We used the unnamed code with r2SCAN+SOC to calculate the densities of states near the Fermi level of 15 crystals that contain boron, and the table summarizes what came out. Each structure was first relaxed with r2SCAN, and these calculations started from the result. The mean atomic mass is not a result of the calculations but follows directly from the formula.

```
crystal,structure,mean atomic mass (u),DOS within 0.2 eV of the Fermi level (states/eV per atom)
Rh2B,Pnnm,72.21,0.788
Mo6BC3,Amm2,62.25,0.540
LuOs3B2,P6/mmm,127.88,0.512
V6BC3,Amm2,35.25,0.483
MoB2,P6/mmm,39.19,0.476
LaBC,I4mm,53.91,0.410
Ag2B,Pnnm,75.52,0.398
Nb6BC3,Amm2,60.43,0.397
InBP2,P-3m1,46.89,0.340
GaBP2,P-3m1,35.62,0.282
Pt2B,Pnnm,133.66,0.242
ScBP2,P-3m1,29.43,0.239
ReB2,P6_3/mmc,69.28,0.203
LuYB4C4,P4/m,35.52,0.165
HfB2,P6/mmm,66.70,0.099
```

Rh2B stands out with the highest density of states near the Fermi level, 0.788 states/eV per atom, whereas the lowest value, 0.099 states/eV per atom, is found for HfB2. Within this table, the density of states near the Fermi level and the mean atomic mass show no clear relation to each other. Pt2B and ScBP2 differ little in density of states near the Fermi level, at 0.242 states/eV per atom and 0.239 states/eV per atom, but clearly in mean atomic mass, at 133.66 u and 29.43 u.